**Calculated maximum shift of a host atom and outward shift of the neighbours of silver vacancies**

For 12 silver vacancies, the maximum shift of a host atom and outward shift of the neighbours were calculated with PET-OMat-S in UPET 0.3.1 and are given in the table.

```
crystal     crystal structure                                                                defect  max. shift of a host atom (Å)  mean outward shift of neighbours (Å)
Hf2AgSb3                P-4m2                                          Ag vacancy, cell of 23 atoms                          0.108                                 −0.07
InAg3                   P-3m1                          Ag vacancy (next to 12 Ag), cell of 35 atoms                          0.056                                 −0.03
AlGaAg2Te4                I-4                            Ag vacancy (site 2 of 2), cell of 31 atoms                          0.191                                 −0.17
CdAg2O4              I4_1/amd                                          Ag vacancy, cell of 27 atoms                          0.285                                  0.16
SrAg2                    Imma                                          Ag vacancy, cell of 23 atoms                          0.130                                  0.01
Mg2CuAgSb2                R3m                                          Ag vacancy, cell of 23 atoms                          0.360                                 −0.20
InAg9AuSn                P4mm                  Ag vacancy (next to 8 Ag and 4 Au), cell of 23 atoms                          0.063                                 −0.04
AlAgO2               P6_3/mmc                                          Ag vacancy, cell of 31 atoms                          0.043                                  0.04
Li4InAg2Bi                R3m           Ag vacancy (next to 1 Bi, 3 In and 10 Li), cell of 31 atoms                          0.139                                  0.00
AgCl                rock salt                                          Ag vacancy, cell of 31 atoms                          0.102                                  0.10
LiTa2AgO6                  R3                                          Ag vacancy, cell of 39 atoms                          0.056                                  0.00
CrAgS2                    R3m  Ag vacancy, −2% biaxial strain in the (0001) plane, cell of 27 atoms                          0.230                                 −0.01
```

The largest maximum shift of a host atom in the table belongs to the Ag vacancy in Mg2CuAgSb2 (0.360 Å), the smallest to the Ag vacancy in AlAgO2 (0.043 Å). Knowing the outward shift of the neighbours of a crystal in this table says little about its maximum shift of a host atom.